Here I collect 8 crystals that contain nickel and give their maximum atomic spin moment and Fermi velocity, each calculated with PBE using Elk 10.4.9. All structures come from an earlier relaxation with PBEsol.

| crystal | structure | max. spin moment of an atom (μB) | mean Fermi velocity (×10⁵ m/s) |
|---|---|---|---|
| VNiSi | half-Heusler | 0.692 | 1.433 |
| NiCu | CsCl type | 0.081 | 1.878 |
| NiPd3 | Cu3Au type | 0.807 | 2.664 |
| MnNi | CsCl type | 3.403 | 3.467 |
| MnNiRhGe | F-43m | 3.417 | 3.536 |
| MnNi2Si | Heusler | 3.162 | 3.913 |
| MnNi2Sn | Heusler | 3.469 | 4.419 |
| MnNi2Sb | Heusler | 3.480 | 4.594 |

As a tendency, the maximum atomic spin moment and the Fermi velocity rise together in this table. Compare VNiSi with NiCu. Although VNiSi has the larger maximum atomic spin moment, 0.692 μB against 0.081 μB, its Fermi velocity of 1.433 ×10⁵ m/s is lower than that of NiCu, 1.878 ×10⁵ m/s.